**Shear modulus, bulk modulus and longitudinal speed of sound of crystals of space group Amm2 that contain oxygen**

Calculations with PET-OMAD-S in UPET 0.3.1 provide the shear modulus, bulk modulus and longitudinal speed of sound of 6 crystals of space group Amm2 that contain oxygen, which are given in the table below. Of the quantities listed, only the mean atomic mass is obtained from the formula rather than from the calculations.

\begin{tabular}{lrrrr}
\hline
crystal & shear modulus (GPa) & mean atomic mass (u) & bulk modulus (GPa) & longitudinal speed of sound (km/s) \\
\hline
WGeO5 & 84 & 48 & 191 & 6.856 \\
Sr2CaV2O7 & 82 & 36 & 161 & 7.323 \\
IrMoO5 & 81 & 53 & 199 & 6.750 \\
WMoO5 & 76 & 51 & 228 & 7.115 \\
NbWO5 & 69 & 51 & 204 & 6.861 \\
WMoO6 & 58 & 47 & 136 & 6.185 \\
\hline
\end{tabular}

Of the crystals listed, WMoO5 has the highest bulk modulus, 228 GPa, and WMoO6 the lowest, 136 GPa. On the whole, the crystals with the higher mean atomic mass are also those with the higher bulk modulus. IrMoO5 and WMoO5 form an exception: with mean atomic mass values of 53 u and 51 u, the bulk modulus of IrMoO5 (199 GPa) is lower than that of WMoO5 (228 GPa).